A table of outward shift of the neighbours, defect formation energy and maximum shift of a host atom for point defects in crystals that contain sulfur

In this example we look at 6 point defects in crystals that contain sulfur. For each of them the table gives the outward shift of the neighbours, defect formation energy and maximum shift of a host atom, all calculated with PET-OMAD-S using UPET.

```
crystal     crystal structure                                             defect  mean outward shift of neighbours (Å)  defect formation energy (eV)  max. shift of a host atom (Å)
CuRh2S4                spinel                       Cu vacancy, cell of 27 atoms                                 0.001                           1.6                          0.023
Zn6TeSe3S2               P3m1   Se-on-S antisite (site 2 of 2), cell of 36 atoms                                 0.090                           0.2                          0.111
ZrSnSe2S2                  Cm  Sn-on-Zr antisite (site 2 of 2), cell of 24 atoms                                 0.022                           3.1                          0.122
PdPt3S4                  Fmmm                        S vacancy, cell of 23 atoms                                -0.108                           3.8                          0.189
Sn4TeS7                     –   S vacancy (site 3 of 3), sheet, cell of 35 atoms                                 0.338                           1.6                          0.339
Zn2SeS                   P3m1         Se vacancy (site 2 of 3), cell of 35 atoms                                -0.338                           3.4                          0.486
```

If we sort the table by defect formation energy, the S vacancy in PdPt3S4 comes out on top with 3.8 eV, and the Se-on-S antisite in Zn6TeSe3S2 sits at the bottom with 0.2 eV. As a rule of thumb for this table, a higher defect formation energy mostly comes with a smaller outward shift of the neighbours, even if not every pair of crystals follows it. The comparison of the Sn-on-Zr antisite in ZrSnSe2S2 with the Cu vacancy in CuRh2S4 goes against the trend. Although the Sn-on-Zr antisite in ZrSnSe2S2 has the higher defect formation energy of the two, 3.1 eV rather than 1.6 eV, its outward shift of the neighbours is larger: 0.022 Å against 0.001 Å. In this example the defects carry no charge, and their energies are for atoms exchanged with the pure elements.